Calculated minimum direct gap, electron affinity and ionisation energy of films that contain oxygen

This table gives calculated minimum direct gap, electron affinity and ionisation energy for 8 films that contain oxygen. The calculations used rSCAN and were run in GPAW. Relaxation of the structures was done separately, with PBEsol.

```
crystal	crystal structure	film	minimum direct gap (eV)	electron affinity (eV)	ionisation energy (eV)
GaInCu2O4(10-10)	P-3m1	10.9 Å	1.0	4.5	5.152
ZnO(001)	rock salt	4.3 Å	2.8	4.1	5.431
Sc2GaInO6(10-10)	P-3m1	5.8 Å	2.2	4.4	6.212
GaInO3(0001)	R-3	18.8 Å	2.3	4.2	6.562
Lu2O3(0001)	P-3m1	11.4 Å	4.4	2.5	6.813
Al2O3(001)	C2/m	10.9 Å	3.4	3.5	6.979
Ga2O3(0001)	R-3c	6.7 Å	3.9	3.9	7.698
TiO2(100)	P4_2/mnm	4.6 Å	3.7	4.7	8.458
```

The minimum direct gap mostly goes up with the ionisation energy. Compare TiO2(100) and Lu2O3(0001). The ionisation energy is 8.458 eV for TiO2(100) and 6.813 eV for Lu2O3(0001), so TiO2(100) has the higher ionisation energy. Still, its minimum direct gap of 3.7 eV is smaller than the 4.4 eV of Lu2O3(0001). Averaged over the 3 crystals that contain indium, the minimum direct gap is 1.8 eV. For the others it is 3.6 eV.